Values of outward shift of the neighbours, maximum gap near the Fermi level and maximum shift of a host atom for 13 point defects in crystals that contain titanium. They were calculated in the unnamed plane-wave code with r2SCAN.

| crystal | crystal structure | defect | mean outward shift of neighbours (Å) | max. gap near the Fermi level (eV) | max. shift of a host atom (Å) |
|---|---|---|---|---|---|
| Ti3PbO8 | Cmmm | O vacancy (next to 1 Pb and 2 Ti), cell of 23 atoms | -0.04 | 2.0 | 0.856 |
| TiZnO3 | R-3 | O vacancy, cell of 39 atoms | -0.12 | 1.7 | 0.621 |
| NaTi2BiO6 | R3 | Bi-on-Ti antisite (6-fold site), cell of 40 atoms | 0.19 | 1.2 | 0.363 |
| CaTi2PbO6 | P4mm | Ca-on-Ti antisite (site 2 of 2), cell of 40 atoms | 0.21 | 2.3 | 0.287 |
| Ba2TiSnO6 | Amm2 | O vacancy (next to 1 Sn and 1 Ti), cell of 39 atoms | -0.06 | 1.7 | 0.273 |
| ZrTi3O8 | Cmmm | Ti vacancy (site 2 of 2), cell of 23 atoms | 0.15 | 1.7 | 0.249 |
| Ti2InPt2Sb | I-42d | Pt vacancy, cell of 23 atoms | -0.10 | 0.4 | 0.198 |
| HfTiGe2O8 | Immm | Hf-on-Ge antisite, cell of 36 atoms | 0.13 | 2.3 | 0.175 |
| BaSr2Ti3O9 | P-3m1 | O vacancy (site 1 of 2), cell of 29 atoms | 0.16 | 2.4 | 0.163 |
| ZrTi2Pb3O9 | Cmm2 | Zr-on-Ti antisite, cell of 30 atoms | 0.14 | 2.7 | 0.147 |
| CaTiO3 | cubic perovskite | Ca vacancy, cell of 39 atoms | 0.12 | 2.5 | 0.118 |
| SrTiO3 | cubic perovskite | O vacancy, cell of 39 atoms | 0.08 | 2.4 | 0.106 |
| BaSrZrTiO6 | F-43m | Zr-on-Ba antisite, cell of 40 atoms | -0.11 | 2.8 | 0.106 |

Maximum shift of a host atom and maximum gap near the Fermi level tend to move in opposite directions. Where the maximum shift of a host atom is larger, the maximum gap near the Fermi level is mostly smaller. The O vacancy in Ti3PbO8 goes against this: its maximum shift of a host atom is larger than that of the Pt vacancy in Ti2InPt2Sb (0.856 Å against 0.198 Å), yet its maximum gap near the Fermi level is larger (2.0 eV against 0.4 eV). The Zr-on-Ba antisite in BaSrZrTiO6 has the largest maximum gap near the Fermi level in the table, 2.8 eV. The Pt vacancy in Ti2InPt2Sb has the smallest maximum gap near the Fermi level, 0.4 eV.